Table: band gaps of crystals of space group R3c

The following table covers 8 crystals of space group R3c. It shows their calculated band gaps, obtained with PW91 in VASP. A different method, PBEsol, was used to relax the structures first. The mean atomic mass is not a calculated result. It follows directly from the formula of each crystal.

\begin{tabular}{lrr}
\hline
crystal & mean atomic mass (u) & band gap (eV) \\
\hline
ScAlO3 & 24.0 & 4.77 \\
LiTaO3 & 47.2 & 3.77 \\
LiNbO3 & 29.6 & 3.51 \\
NaNbO3 & 32.8 & 2.72 \\
AlInO3 & 38.0 & 2.54 \\
SnPbO3 & 74.8 & 1.66 \\
MgSiSe3 & 57.9 & 0.41 \\
MgGeSe3 & 66.8 & 0.16 \\
\hline
\end{tabular}

The band gap is largest for ScAlO3 (4.77 eV) and smallest for MgGeSe3 (0.16 eV). Sorting the rows by mean atomic mass reveals a pattern. Crystals whose mean atomic mass is higher tend to have a band gap that is smaller, though not in every case. The tendency does not hold everywhere. Take LiTaO3 and NaNbO3. The mean atomic mass of LiTaO3 is 47.2 u and that of NaNbO3 is 32.8 u, so LiTaO3 has the higher mean atomic mass. Even so, the band gap of LiTaO3 is larger than that of NaNbO3, 3.77 eV compared with 2.72 eV. The band gaps here come from PW91, and such band gaps are usually smaller than measured ones.